**Computed densities of states near the Fermi level of selected crystals that contain tin**

For 7 crystals that contain tin, the table lists densities of states near the Fermi level as calculated at the LDA (VWN) level in FLEUR. All structures used here had first been relaxed with PBEsol. Unlike the other columns, the mean atomic mass is fixed by the formula.

| crystal | structure | DOS within 0.2 eV of the Fermi level (states/eV per atom) | mean atomic mass (u) |
|---|---|---|---|
| CdNiSn8 | C222 | 0.479 | 112.1 |
| CuPd3Sn2Bi2 | Pmm2 | 0.460 | 129.8 |
| CuAgSn | I4/mmm | 0.324 | 96.7 |
| Ge3Sn5 | P-43m | 0.074 | 101.4 |
| MgAu2Sn2Pb | R3m | 0.419 | 143.8 |
| Zn2Sn2C3 | R3m | 0.146 | 57.7 |
| CuAg2Pd3Sn2 | Pmm2 | 0.388 | 104.5 |

As a rule, a higher mean atomic mass goes with a higher density of states near the Fermi level in this table, with some exceptions. The tendency does not hold for MgAu2Sn2Pb and CdNiSn8. Although MgAu2Sn2Pb has the higher mean atomic mass, 143.8 u compared with 112.1 u, its density of states near the Fermi level of 0.419 states/eV per atom is lower than the 0.479 states/eV per atom of CdNiSn8. The density of states near the Fermi level is highest for CdNiSn8 and lowest for Ge3Sn5.